Below are 10 crystals that contain barium with their mean nearest-neighbour distance, density and band gap. The values come from calculations with LDA, run in Quantum ESPRESSO 7.5. The mean atomic mass is fixed by the formula. It is not an output of the calculations.

```json
[
  {"crystal": "BaSrMo2O8", "structure": "I-4", "mean nearest-neighbour distance (Å)": 1.907, "density (g/cm³)": 5.1, "mean atomic mass (u)": 45.40, "band gap (eV)": 3.823},
  {"crystal": "KBaTi2O6", "structure": "P4/mmm", "mean nearest-neighbour distance (Å)": 2.105, "density (g/cm³)": 5.1, "mean atomic mass (u)": 36.82, "band gap (eV)": 0.000},
  {"crystal": "Ba2HfTiO6", "structure": "Fm-3m", "mean nearest-neighbour distance (Å)": 2.152, "density (g/cm³)": 7.6, "mean atomic mass (u)": 59.70, "band gap (eV)": 2.489},
  {"crystal": "Ba2ZrSnO6", "structure": "Fm-3m", "mean nearest-neighbour distance (Å)": 2.226, "density (g/cm³)": 6.9, "mean atomic mass (u)": 58.06, "band gap (eV)": 4.343},
  {"crystal": "BaZrSeO2", "structure": "P4/mmm", "mean nearest-neighbour distance (Å)": 2.395, "density (g/cm³)": 6.0, "mean atomic mass (u)": 67.90, "band gap (eV)": 1.541},
  {"crystal": "BaCdF4", "structure": "P4/mmm", "mean nearest-neighbour distance (Å)": 2.398, "density (g/cm³)": 5.9, "mean atomic mass (u)": 54.29, "band gap (eV)": 3.828},
  {"crystal": "BaCuSF", "structure": "P4/nmm", "mean nearest-neighbour distance (Å)": 2.466, "density (g/cm³)": 5.9, "mean atomic mass (u)": 62.98, "band gap (eV)": 1.413},
  {"crystal": "BaCuSeF", "structure": "P4/nmm", "mean nearest-neighbour distance (Å)": 2.527, "density (g/cm³)": 6.5, "mean atomic mass (u)": 74.71, "band gap (eV)": 1.275},
  {"crystal": "BaSrO2", "structure": "P4/mmm", "mean nearest-neighbour distance (Å)": 2.641, "density (g/cm³)": 5.8, "mean atomic mass (u)": 64.24, "band gap (eV)": 1.900},
  {"crystal": "BaPd2", "structure": "cubic Laves", "mean nearest-neighbour distance (Å)": 2.929, "density (g/cm³)": 9.7, "mean atomic mass (u)": 116.72, "band gap (eV)": 0.000}
]
```

At 2.929 Å, the mean nearest-neighbour distance of BaPd2 is the largest here. The mean nearest-neighbour distance of BaSrMo2O8, 1.907 Å, is the smallest. Most pairs of crystals follow one pattern. The one with the larger mean nearest-neighbour distance also has the higher mean atomic mass. BaCdF4 and Ba2HfTiO6 go against this. The mean nearest-neighbour distance of BaCdF4 is larger, 2.398 Å against 2.152 Å. Yet its mean atomic mass is lower, 54.29 u against 59.70 u.